**Table of density and volume per atom for crystals that contain oxygen**

Here we compare 9 crystals that contain oxygen. We calculate their density and volume per atom with r2SCAN, using the unnamed code. We obtain the mean atomic mass from the formula alone, not from the calculations.

\begin{tabular}{lrrr}
\hline
crystal & density (g/cm³) & volume per atom (Å³) & mean atomic mass (u) \\
\hline
HgO2 (Pa-3) & 9.343 & 13.780 & 77.53 \\
SnSeO (P2\_13) & 6.878 & 17.195 & 71.23 \\
Y2Pt2O7 (Fd-3m) & 8.549 & 12.007 & 61.82 \\
SrCaHf2O6 (Pmm2) & 6.922 & 13.930 & 58.07 \\
LiAgO (R3m) & 6.106 & 11.857 & 43.60 \\
AlAgO2 (P6\_3/mmc) & 6.293 & 11.007 & 41.71 \\
Na2Nb2S3O3 (R3) & 3.751 & 16.645 & 37.60 \\
SnSiO4 (I4\_1md) & 5.866 & 9.945 & 35.13 \\
Ti5V3O16 (P1) & 4.255 & 10.538 & 27.01 \\
\hline
\end{tabular}

Where the density is higher, the mean atomic mass tends to be higher too. Compare Y2Pt2O7 and SnSeO. The density of Y2Pt2O7 is higher, 8.549 g/cm³ against 6.878 g/cm³, but its mean atomic mass is lower: 61.82 u against 71.23 u. We see that SnSeO is less dense than Y2Pt2O7 despite its heavier atoms. Each atom of SnSeO takes up 17.195 Å³, while each atom of Y2Pt2O7 takes up 12.007 Å³. Because density is mass per atom divided by volume per atom, the larger volume decides the outcome.